Calculated mean nearest-neighbour distance, density and refractive index at 589 nm of crystals that contain tin

The table lists the mean nearest-neighbour distance, density and refractive index at 589 nm of 8 crystals that contain tin, calculated with r2SCAN in VASP. These results say nothing about whether all the crystals can be made, and some are purely hypothetical.

```
crystal	structure	mean nearest-neighbour distance (Å)	density (g/cm³)	refractive index at 589 nm
Sn2PN3	P2_1	1.7870	6.4	3.483
Ti2SnPbO6	I4mm	1.9700	6.5	2.711
TaInSn2O6	Fm-3m	2.1735	7.6	2.856
ZrGe2SnO6	P4/mmm	2.1819	5.6	3.019
Ba2NbSnO6	Fm-3m	2.2143	6.5	1.879
Mg2SiSnAs4	I-4	2.4572	4.0	3.973
MnNi6Sn	P4/mmm	2.5221	9.2	2.800
ZnIn2SnSb4	Amm2	2.7390	5.6	3.679
```

Of all entries, Mg2SiSnAs4 has the highest refractive index at 589 nm, at 3.973, and Ba2NbSnO6 the lowest, at 1.879. On the whole, as density rises, refractive index at 589 nm falls, with some departures. MnNi6Sn and Ba2NbSnO6 do not fit. The density is higher for MnNi6Sn (9.2 g/cm³ against 6.5 g/cm³), while the refractive index at 589 nm of MnNi6Sn is higher (2.800 against 1.879). Sn2PN3 (density 6.4 g/cm³) and Ba2NbSnO6 (density 6.5 g/cm³) are close in density but differ clearly in refractive index at 589 nm, 3.483 against 1.879.